The table lists the bulk modulus and Debye temperature of 8 crystals that contain lead, calculated with MACE-MPA-0 in MACE 0.3.16. The formula alone fixes the mean atomic mass, so it is not a result of the calculations.

```
crystal     structure  bulk modulus (GPa)  elastic Debye temperature (K)  mean atomic mass (u)
LaTiAlPbO6     P4/nmm              184.03                         542.35                 51.70
CdPb3Se4         C2/m               44.67                         168.08                131.24
FeGePb           Pbcm               52.82                         191.60                111.89
SnPb3S4          Cmmm               51.07                         210.66                108.57
VPbB2O6           R-3               97.32                         398.93                 37.58
Zn2Pb3SeS4        R3m               41.79                         194.35                 95.96
Pb2TeS         P4/mmm               41.05                         175.03                143.51
CaPbO2           Pmma               47.24                         242.04                 69.82
```

Crystals with a higher Debye temperature mostly have a higher bulk modulus as well. CaPbO2 and FeGePb run against this: CaPbO2 has the higher Debye temperature (242.04 K against 191.60 K), yet its bulk modulus is lower (47.24 GPa against 52.82 GPa). Averaged over the 3 crystals that contain oxygen, the bulk modulus is 109.53 GPa, against 46.28 GPa for the others.